**Table of substitution energy and distance to the site's neighbours for aluminium-doped crystals**

The table lists the substitution energy and distance to the site's neighbours of 10 aluminium-doped crystals. All values were calculated with PBEsol in VASP.

```
crystal     crystal structure                      defect  substitution energy (eV)  mean distance to neighbours (Å)
ZnSnSb2                 I-42d  Al-doped, cell of 32 atoms                     −0.08                           2.6775
Zr2InC               P6_3/mmc  Al-doped, cell of 32 atoms                      0.33                           3.2221
Mg2HfSiAs4                I-4  Al-doped, cell of 32 atoms                      0.34                           2.4548
Zn2CdSe3                 P3m1  Al-doped, cell of 24 atoms                      0.69                           2.4657
InSb              zinc blende  Al-doped, cell of 32 atoms                     −0.02                           2.6952
Zn2BeCd3S6               P3m1  Al-doped, cell of 36 atoms                     −0.03                           2.2791
TiSiO4                  F-43m  Al-doped, cell of 24 atoms                      2.55                           1.7376
CdNi3C                  Pm-3m  Al-doped, cell of 40 atoms                     −1.53                           2.5665
Ge2SiN4                  Imma  Al-doped, cell of 28 atoms                      1.23                           1.9858
Sc5InN6                  P2/m  Al-doped, cell of 24 atoms                      2.14                           2.1660
```

The substitution energy ranged from −1.53 eV for Al-doped CdNi3C to 2.55 eV for Al-doped TiSiO4. In most pairs of crystals, the one with the larger distance to the site's neighbours had the lower substitution energy.

Al-doped Zr2InC and Al-doped CdNi3C did not fit this. The distance to the site's neighbours of Al-doped Zr2InC was larger (3.2221 Å against 2.5665 Å), but its substitution energy, 0.33 eV, was higher than the −1.53 eV of Al-doped CdNi3C. Another exception was found for Al-doped Zn2CdSe3, which had a larger distance to the site's neighbours than Al-doped Zn2BeCd3S6 (2.4657 Å and 2.2791 Å) but a substitution energy that was higher (0.69 eV and −0.03 eV). Only neutral defects were considered, and each energy assumes that atoms were exchanged with the pure elements.